Calculated density, volume per atom and elastic constant C13 for crystals of two elements

The following table gives the density, volume per atom and elastic constant C13 for 13 crystals of two elements. The values are results of PET-OMAD-S+D3(BJ) calculations run in UPET.

```
crystal  structure  density (g/cm³)  volume per atom (Å³)  C13 (GPa)
InSb      wurtzite              5.9                33.343         26
CdTe      wurtzite              6.0                32.965         32
AlSb      wurtzite              4.4                28.157         30
InP       wurtzite              4.9                24.684         42
AlP       wurtzite              2.4                19.965         47
InN       wurtzite              7.0                15.228         96
SnO2        rutile              6.9                12.013        144
ZnO       wurtzite              5.8                11.600        114
ZrO2      P4_2/nmc              6.3                10.861         67
HfO2      P4_2/nmc             10.9                10.662         64
AlN       wurtzite              3.3                10.278        102
TiO2      P4_2/mnm              4.4                10.156        162
GeO2      P4_2/mnm              6.2                 9.301        166
```

In general, the elastic constant C13 is lower where the volume per atom is larger. The trend does not hold for all pairs. The volume per atom of SnO2 is larger than that of HfO2 (12.013 Å³ against 10.662 Å³), but its elastic constant C13 is higher (144 GPa against 64 GPa). Averaged over the 6 crystals that contain oxygen, the elastic constant C13 is 120 GPa. The average for the other crystals is 54 GPa.